## Maximum zone-centre phonon frequency without LO shift and lattice parameter a of crystals of space group P-42m

The table below gives the maximum zone-centre phonon frequency without LO shift and lattice parameter a of 11 crystals of space group P-42m. I calculated all values with PET-OMat-S+D3(BJ) in UPET 0.3.1.

| crystal | max. phonon at Γ, no LO shift (cm⁻¹) | a (Å) |
|---|---|---|
| AlGa2BN4 | 751.2 | 4.2606 |
| Ga5CuS8 | 389.6 | 5.1655 |
| Zn4TeSe2S | 275.2 | 5.6985 |
| Zn4Te2SeS | 265.4 | 5.8188 |
| CdHg3Br8 | 183.3 | 5.9450 |
| CdHg3Cl8 | 267.7 | 5.9781 |
| Mg4Te2SeS | 310.4 | 6.1011 |
| Hg4TeSe2S | 224.2 | 6.2133 |
| CdHg3I8 | 154.5 | 6.2644 |
| Cd4Te2SeS | 243.2 | 6.2671 |
| Hg4Te2SeS | 219.5 | 6.3106 |

The maximum zone-centre phonon frequency without LO shift ranges from 154.5 cm⁻¹ for CdHg3I8 to 751.2 cm⁻¹ for AlGa2BN4. As a tendency, the maximum zone-centre phonon frequency without LO shift and the lattice parameter a run in opposite directions: the crystals whose maximum zone-centre phonon frequency without LO shift is higher mostly have a lattice parameter a that is smaller. Compared with Zn4Te2SeS, Mg4Te2SeS has a higher maximum zone-centre phonon frequency without LO shift, 310.4 cm⁻¹ against 265.4 cm⁻¹. Its lattice parameter a, however, is larger: 6.1011 Å for Mg4Te2SeS and 5.8188 Å for Zn4Te2SeS.